Calculations with MACE-MPA-0, run in MACE, provide the surface energy and mean nearest-neighbour distance of the 8 films with (100) faces below.

| crystal | crystal structure | film | surface energy (J/m²) | mean nearest-neighbour distance (Å) |
|---|---|---|---|---|
| LaScTe(100) | P4/nmm | 8.9 Å | 0.728 | 3.09 |
| In4CuAg(100) | I422 | 10.3 Å | 0.490 | 2.79 |
| AgAu2Pt3(100) | C2 | 9.3 Å | 0.989 | 2.78 |
| CrFeAs(100) | P4/nmm | 5.4 Å | 1.401 | 2.43 |
| CoCu(100) | P4/nmm | 7.1 Å | 1.814 | 2.42 |
| CuBiTeO(100) | P4/nmm | 4.1 Å | 0.211 | 2.30 |
| Ti5NbN6(100) | C2/m | 12.7 Å | 1.251 | 2.07 |
| TeO2(100) | P4_12_12 | 12.1 Å | 0.367 | 1.89 |

At 1.814 J/m², the surface energy of CoCu(100) is the highest in the table. The lowest surface energy belongs to CuBiTeO(100), with 0.211 J/m². No clear pattern connects the surface energies in this table with the mean nearest-neighbour distances. A mean surface energy of 0.435 J/m² holds for the 3 crystals that contain tellurium, against 1.189 J/m² for the rest.